For 14 crystals that contain fluorine, the following table gives the band gaps as calculated with HSE06@PBE in GPAW. The calculations start from crystal structures relaxed with PBE. We take the mean atomic mass directly from the formula rather than from the calculations.

```
crystal                    mean atomic mass (u)  band gap (eV)
RbHgF3 (cubic perovskite)                 68.61           2.45
PbBrF (P4/nmm)                           102.03           2.98
YTaN2F2 (P-4m2)                           55.98           3.28
Nb3O7F (Cmmm)                             37.25           3.50
Cs2NaMoF6 (Fm-3m)                         49.87           4.26
Li2BiPF12 (P-1)                           30.11           4.66
Sn3PO4F3 (R3)                             46.19           4.87
Li2BiSbF12 (P-1)                          35.79           5.03
K3CO3F (R-3c)                             24.54           5.66
CsTlAs2F12 (P-1)                          44.69           6.22
Li2TaOF5 (P3_1)                           33.98           6.80
KNbF6 (P4_2/mcm)                          30.75           8.09
Rb2NaYF6 (Fm-3m)                          39.68           8.62
LiHF2 (R-3m)                              11.49          10.32
```

The band gap is largest for LiHF2, at 10.32 eV, and smallest for RbHgF3, at 2.45 eV. Crystals with a larger band gap tend to have a lower mean atomic mass, though the relation is not strict. An exception is Rb2NaYF6: its band gap of 8.62 eV is larger than that of Li2BiPF12 (4.66 eV), while its mean atomic mass of 39.68 u is higher than that of Li2BiPF12 (30.11 u).